For 6 films that contain selenium we calculated the band gap, ionisation energy and electron affinity with SCAN in GPAW, and the results are in the table below. We relaxed the structures with PBEsol first and then ran the calculations on them.

| crystal | crystal structure | film | band gap (eV) | ionisation energy (eV) | electron affinity (eV) |
|---|---|---|---|---|---|
| Zr3Se2O4(001) | – | 8 Å, Se at the surface | 1.09 | 6.16 | 5.06 |
| GaCuSe2(110) | I-42d | 11.9 Å | 1.17 | 5.30 | 4.13 |
| Cd2SeS(11-20) | P3m1 | 8.4 Å | 2.10 | 6.24 | 4.14 |
| SnSe(110) | rock salt | 8.4 Å | 0.84 | 4.68 | 3.84 |
| Ti3Se2O4(001) | – | 7 Å, Se at the surface | 0.84 | 6.41 | 5.57 |
| GaAgSe2(110) | I-42d | 8.4 Å | 1.74 | 5.89 | 4.15 |

We see no clear connection between the ionisation energy and the band gap here.